### Minimum direct gap, electron affinity and ionisation energy of films with (110) faces

Below are minimum direct gap, electron affinity and ionisation energy of 18 films with (110) faces. They come from LDA calculations run in CP2K. The crystal structures were relaxed beforehand with r2SCAN.

| crystal | crystal structure | film | minimum direct gap (eV) | electron affinity (eV) | ionisation energy (eV) |
|---|---|---|---|---|---|
| ZnSiP2(110) | I-42d | 5.7 Å | 0.3 | 5.357 | 5.6 |
| AgBr(110) | rock salt | 14.0 Å | 0.5 | 5.314 | 5.8 |
| YScInN3(110) | I4mm | 4.7 Å | 0.6 | 3.366 | 3.9 |
| InAgS2(110) | Pna2_1 | 10.6 Å | 0.6 | 5.295 | 5.9 |
| SnSeS(110) | Imma | 5.3 Å | 1.0 | 4.974 | 5.7 |
| ScAlN2(110) | P4/mmm | 15.0 Å | 1.0 | 2.906 | 3.9 |
| InAgSe2(110) | I-42d | 6.4 Å | 1.3 | 4.502 | 5.8 |
| ZnO(110) | zinc blende | 6.4 Å | 1.3 | 4.966 | 6.3 |
| Ga2InP3(110) | Cmc2_1 | 7.7 Å | 1.8 | 3.940 | 5.7 |
| MgO(110) | rock salt | 6.0 Å | 1.8 | 3.168 | 5.0 |
| LaSO(110) | Cmce | 10.7 Å | 1.9 | 2.034 | 3.7 |
| Zn2CdS3(110) | Cmc2_1 | 5.8 Å | 2.2 | 3.948 | 6.2 |
| ZnS(110) | zinc blende | 9.5 Å | 2.2 | 3.805 | 6.0 |
| AlCuS2(110) | I-42d | 3.7 Å | 2.9 | 3.328 | 6.0 |
| ZrO2(110) | I4_1/amd | 5.7 Å | 3.8 | 3.249 | 7.0 |
| RbKIBr(110) | P4/mmm | 13.8 Å | 3.8 | 2.170 | 6.0 |
| Na3BrCl2(110) | I4/mmm | 8.6 Å | 4.6 | 2.302 | 6.8 |
| Cs3AlF6(110) | Fm-3m | 9.8 Å | 4.8 | 1.946 | 6.7 |

Cs3AlF6(110) has the largest minimum direct gap in the table, at 4.8 eV. ZnSiP2(110) has the smallest, at 0.3 eV. As a tendency, a larger electron affinity goes with a smaller minimum direct gap.

One exception involves Zn2CdS3(110) and ScAlN2(110). Of the two, Zn2CdS3(110) has the larger electron affinity, 3.948 eV to 2.906 eV. Its minimum direct gap, at 2.2 eV, is larger than the 1.0 eV of ScAlN2(110). A further exception is ZrO2(110) compared with LaSO(110). The electron affinity of ZrO2(110) is larger: 3.249 eV versus 2.034 eV. Its minimum direct gap is still larger: 3.8 eV versus 1.9 eV. A similar electron affinity does not mean a similar minimum direct gap. YScInN3(110) and AlCuS2(110) have 3.366 eV and 3.328 eV, but 0.6 eV and 2.9 eV. For the 3 crystals that contain silver, the mean minimum direct gap is 0.8 eV. For the rest it is 2.3 eV.